### Computed minimum direct gaps for crystals that contain phosphorus

The 11 crystals that contain phosphorus in the table were treated with r2SCAN in GPAW, and their minimum direct gaps are given as calculated. The column of mean atomic mass is fixed by the composition and does not depend on the calculations.

| crystal | mean atomic mass (u) | minimum direct gap (eV) |
|---|---|---|
| In2AsP (Pm) | 83.9 | 0.50 |
| Y2CdP2Br2 (R3m) | 73.1 | 0.85 |
| P2Se5 (Fdd2) | 65.3 | 0.92 |
| RuP2 (Pnnm) | 54.3 | 1.11 |
| Al4As2PN (I-4) | 37.8 | 1.34 |
| Sr3P2O8 (R-3m) | 34.8 | 6.61 |
| Al3InPN3 (Pm) | 33.6 | 0.22 |
| Al6AsP5 (Cm) | 32.6 | 2.08 |
| NaPF6 (Fm-3m) | 21.0 | 8.29 |
| AlBPN (R3m) | 20.7 | 2.04 |
| AlPO4 (I-4) | 20.3 | 6.52 |

Among these crystals, the minimum direct gap is largest for NaPF6 (8.29 eV) and smallest for Al3InPN3 (0.22 eV). Ordered by mean atomic mass, the crystals fall roughly into the reverse order of minimum direct gap. The trend does not hold for P2Se5 relative to Al3InPN3. The mean atomic mass is higher for P2Se5 (65.3 u) than for Al3InPN3 (33.6 u), while the minimum direct gap is larger for P2Se5 (0.92 eV) than for Al3InPN3 (0.22 eV). A further exception is Sr3P2O8, which has a higher mean atomic mass than AlBPN (34.8 u against 20.7 u) but a larger minimum direct gap (6.61 eV against 2.04 eV). The mean atomic mass is 20.7 u for AlBPN and 20.3 u for AlPO4, nearly equal, whereas the minimum direct gap is clearly different at 2.04 eV and 6.52 eV respectively.